**Density, density of states near the Fermi level and formation energy of crystals that contain rhenium**

Values of density, density of states near the Fermi level and formation energy for 10 crystals that contain rhenium are given below. They were calculated with SIESTA 5.4.2 at the optB88-vdW level.

| crystal | structure | density (g/cm³) | DOS within 0.2 eV of the Fermi level (states/eV per atom) | formation energy (eV/atom) |
|---|---|---|---|---|
| ReTcO6 | P4/mmm | 5.86 | 0.27 | -1.78 |
| ReSnTe4 | P2/m | 7.56 | 0.65 | 0.08 |
| PtReS4 | P2/m | 7.54 | 0.57 | -0.46 |
| PtReTe4 | P2/m | 9.11 | 0.68 | 0.08 |
| ZnNi2Re | Pmmm | 12.32 | 0.79 | -0.07 |
| PtReSe4 | P2/m | 8.81 | 0.67 | -0.10 |
| TaReMoP3 | Amm2 | 10.19 | 0.44 | -0.53 |
| ReSnSe4 | P2/m | 7.00 | 0.59 | -0.19 |
| VRe | CsCl type | 14.01 | 0.48 | -0.38 |
| ScTaV2Re2 | Imm2 | 12.01 | 0.48 | -0.31 |

For these crystals, the density and the formation energy appear unrelated. For VRe the density is 14.01 g/cm³, the highest value here. For ReTcO6 it is 5.86 g/cm³, the lowest value.